### Results for crystals with the hcp structure: density and volume per atom

The table below lists 9 crystals with the hcp structure with their density and volume per atom. All values were calculated with BLYP in VASP.

```
crystal  density (g/cm³)  volume per atom (Å³)
Fe                   8.7                  10.6
Cr                   7.0                  12.3
Rh                  11.4                  14.9
Mo                   9.5                  16.8
W                   17.7                  17.2
Mg                   1.7                  23.5
Se                   5.3                  24.8
Ca                   1.6                  42.9
Rb                   1.5                  96.2
```

On the whole, a larger volume per atom tends to come with a lower density. An exception: W has a volume per atom of 17.2 Å³ and Fe one of 10.6 Å³, so the volume per atom of W is larger. Even so, the density of W (17.7 g/cm³) is higher than that of Fe (8.7 g/cm³). The density of W is higher than that of Fe, despite its larger volume per atom. Its atoms are heavier on average (183.84 u against 55.84 u), and since density is mean atomic mass divided by volume per atom, this is what decides it.